Using VASP with HSE03, we calculated the electron affinity, ionisation energy and band gap of 9 films that contain oxygen. The table summarises these values. Before these calculations, the structures were relaxed with a different method, PBEsol.

```
crystal       crystal structure                    film  electron affinity (eV)  ionisation energy (eV)  band gap (eV)
CdO(11-20)             wurtzite                   3.6 Å                     4.5                     6.8          2.315
MgTiO3(0001)                  –  9 Å, Mg at the surface                     1.9                     6.9          4.999
HfO2(001)                rutile                   8.0 Å                     1.8                     6.1          4.296
Na2SO4(010)                Fddd                   9.8 Å                     1.9                     7.7          5.864
TiSnO4(100)               I-4m2                   7.7 Å                     4.0                     8.0          3.999
HfTiO4(100)               I-4m2                   3.9 Å                     3.0                     8.1          5.086
Ta2O5(010)                    –  13 Å, O at the surface                     4.5                     6.5          2.003
CoSbO4(110)                Imma                   6.3 Å                     4.6                     7.3          2.717
GeO2(100)                rutile                   6.6 Å                     5.8                     9.5          3.762
```

There is a general tendency for the band gap to be smaller in crystals whose electron affinity is larger. Compare GeO2(100) with Ta2O5(010). Although the electron affinity of GeO2(100) (5.8 eV) is larger than that of Ta2O5(010) (4.5 eV), the band gap of GeO2(100) (3.762 eV) is larger than that of Ta2O5(010) (2.003 eV). For the electron affinity, the two extremes are GeO2(100), at 5.8 eV, and HfO2(001), at 1.8 eV.